## Computed volume per atom and formation energy across crystals that contain oxygen

Table of volume per atom and formation energy, calculated with SevenNet-0 in SevenNet, covering 16 crystals that contain oxygen. The column of mean atomic mass was worked out from the formulae, not calculated.

```json
[
  {"crystal": "BaZrHfPbO6", "structure": "P4mm", "mean atomic mass (u)": 71.0, "volume per atom (Å³)": 14.971, "formation energy (eV/atom)": -2.920},
  {"crystal": "ZnCdO2", "structure": "P4/mmm", "mean atomic mass (u)": 52.4, "volume per atom (Å³)": 12.108, "formation energy (eV/atom)": -1.098},
  {"crystal": "TiTaO4", "structure": "Cmmm", "mean atomic mass (u)": 48.8, "volume per atom (Å³)": 11.463, "formation energy (eV/atom)": -2.897},
  {"crystal": "HfTiO4", "structure": "I-4m2", "mean atomic mass (u)": 48.4, "volume per atom (Å³)": 13.009, "formation energy (eV/atom)": -3.310},
  {"crystal": "SrCaRu2O6", "structure": "Amm2", "mean atomic mass (u)": 42.6, "volume per atom (Å³)": 12.002, "formation energy (eV/atom)": -1.792},
  {"crystal": "CaYCuAgO5", "structure": "P4mm", "mean atomic mass (u)": 42.3, "volume per atom (Å³)": 13.743, "formation energy (eV/atom)": -1.663},
  {"crystal": "LaYSc2O6", "structure": "R32", "mean atomic mass (u)": 41.4, "volume per atom (Å³)": 13.215, "formation energy (eV/atom)": -3.514},
  {"crystal": "ZrO2", "structure": "P4_2/nmc", "mean atomic mass (u)": 41.1, "volume per atom (Å³)": 11.752, "formation energy (eV/atom)": -3.335},
  {"crystal": "ZrO2", "structure": "Pca2_1", "mean atomic mass (u)": 41.1, "volume per atom (Å³)": 11.784, "formation energy (eV/atom)": -3.353},
  {"crystal": "ZrGeO4", "structure": "P2_12_12", "mean atomic mass (u)": 38.0, "volume per atom (Å³)": 11.231, "formation energy (eV/atom)": -2.421},
  {"crystal": "KNbO3", "structure": "R-3", "mean atomic mass (u)": 36.0, "volume per atom (Å³)": 15.891, "formation energy (eV/atom)": -2.461},
  {"crystal": "Mg2ZnO3", "structure": "P-6m2", "mean atomic mass (u)": 27.0, "volume per atom (Å³)": 11.489, "formation energy (eV/atom)": -2.259},
  {"crystal": "Na4GeO3", "structure": "Cc", "mean atomic mass (u)": 26.6, "volume per atom (Å³)": 15.613, "formation energy (eV/atom)": -1.479},
  {"crystal": "TiSiO4", "structure": "R3m", "mean atomic mass (u)": 23.3, "volume per atom (Å³)": 20.636, "formation energy (eV/atom)": -2.942},
  {"crystal": "CaSO4", "structure": "Cmcm", "mean atomic mass (u)": 22.7, "volume per atom (Å³)": 13.206, "formation energy (eV/atom)": -2.243},
  {"crystal": "BPO4", "structure": "P3_121", "mean atomic mass (u)": 17.6, "volume per atom (Å³)": 9.960, "formation energy (eV/atom)": -2.311}
]
```

Range of formation energy: from -3.514 eV/atom for LaYSc2O6 up to -1.098 eV/atom for ZnCdO2. Sorting by formation energy does not put the mean atomic mass in any recognisable order.